For 12 films with (001) faces that contain palladium, the surface energy and work function are given in the following table. The values were obtained from calculations with PBE in VASP.

\begin{tabular}{lrrrr}
\hline
crystal & crystal structure & film & surface energy (J/m²) & work function (eV) \\
\hline
HfPdSi(001) & Pnma & 15.2 Å & 2.34 & 3.824 \\
NiPdGe(001) & P4/nmm & 12.6 Å & 1.01 & 4.355 \\
Ag2Pd(001) & Immm & 17.3 Å & 0.97 & 4.387 \\
PdPtTe2(001) & C2/m & 6.8 Å & 0.52 & 4.528 \\
NiPdSi2(001) & P2\_1/m & 11.8 Å & 1.64 & 4.578 \\
NiPd2RuGe2(001) & P-4m2 & 19.5 Å & 1.14 & 4.632 \\
CoPdAs(001) & Pnma & 10.4 Å & 1.29 & 4.643 \\
NiPd2IrGe2(001) & P-4m2 & 19.3 Å & 1.16 & 4.671 \\
PdSe2(001) & Pa-3 & 9.4 Å & 0.20 & 4.852 \\
Pd3Pt2(001) & Immm & 13.9 Å & 1.61 & 4.900 \\
PdTeSe(001) & C2/m & 11.5 Å & 0.36 & 5.066 \\
Pd(001) & fcc & 7.8 Å & 1.52 & 5.076 \\
\hline
\end{tabular}

A clear link between surface energy and work function is not apparent in this set of crystals.